Table of shortest interatomic distance and minimum direct gap for crystals of two elements

This entry records shortest interatomic distance and minimum direct gap of 13 crystals of two elements. The values were calculated with PBE+D3(BJ), using the unnamed code. The mean atomic mass came from the formula, not from the calculations.

```json
[
  {"crystal": "SiO2 (CdI2 type)", "shortest distance (Å)": 1.801, "mean atomic mass (u)": 20.0, "minimum direct gap (eV)": 6.40},
  {"crystal": "HfO2 (CdI2 type)", "shortest distance (Å)": 2.108, "mean atomic mass (u)": 70.2, "minimum direct gap (eV)": 4.87},
  {"crystal": "ZnF2 (CdCl2 type)", "shortest distance (Å)": 2.074, "mean atomic mass (u)": 34.5, "minimum direct gap (eV)": 4.04},
  {"crystal": "MgH2 (CdCl2 type)", "shortest distance (Å)": 1.959, "mean atomic mass (u)": 8.8, "minimum direct gap (eV)": 3.64},
  {"crystal": "BeI2 (CdI2 type)", "shortest distance (Å)": 2.658, "mean atomic mass (u)": 87.6, "minimum direct gap (eV)": 2.99},
  {"crystal": "CeO2 (CdI2 type)", "shortest distance (Å)": 2.268, "mean atomic mass (u)": 57.4, "minimum direct gap (eV)": 2.40},
  {"crystal": "PbI2 (2H-MoS2 type)", "shortest distance (Å)": 3.261, "mean atomic mass (u)": 153.7, "minimum direct gap (eV)": 2.33},
  {"crystal": "HfS3 (P2_1/m)", "shortest distance (Å)": 2.096, "mean atomic mass (u)": 68.7, "minimum direct gap (eV)": 1.15},
  {"crystal": "MoTe2 (2H-MoS2 type)", "shortest distance (Å)": 2.716, "mean atomic mass (u)": 117.0, "minimum direct gap (eV)": 1.03},
  {"crystal": "GeSe (GeS type)", "shortest distance (Å)": 2.584, "mean atomic mass (u)": 75.8, "minimum direct gap (eV)": 0.93},
  {"crystal": "SnSe2 (CdI2 type)", "shortest distance (Å)": 2.730, "mean atomic mass (u)": 92.2, "minimum direct gap (eV)": 0.82},
  {"crystal": "SnS (Cmcm)", "shortest distance (Å)": 2.599, "mean atomic mass (u)": 75.4, "minimum direct gap (eV)": 0.61},
  {"crystal": "Bi2Te3 (tetradymite)", "shortest distance (Å)": 3.068, "mean atomic mass (u)": 160.2, "minimum direct gap (eV)": 0.27}
]
```

In minimum direct gap, the table spanned 0.27 eV (Bi2Te3) to 6.40 eV (SiO2). A tendency showed between shortest interatomic distance and minimum direct gap: as one rose, the other mostly fell. Against this tendency, PbI2 had a larger shortest interatomic distance than SnS (3.261 Å and 2.599 Å) but a larger minimum direct gap (2.33 eV and 0.61 eV). Crystals that contain oxygen, 3 in all, averaged 4.56 eV in minimum direct gap, against 1.78 eV for the remaining ones. Although ZnF2 and HfS3 were close in shortest interatomic distance (2.074 Å, 2.096 Å), their minimum direct gap was not: 4.04 eV for ZnF2, 1.15 eV for HfS3.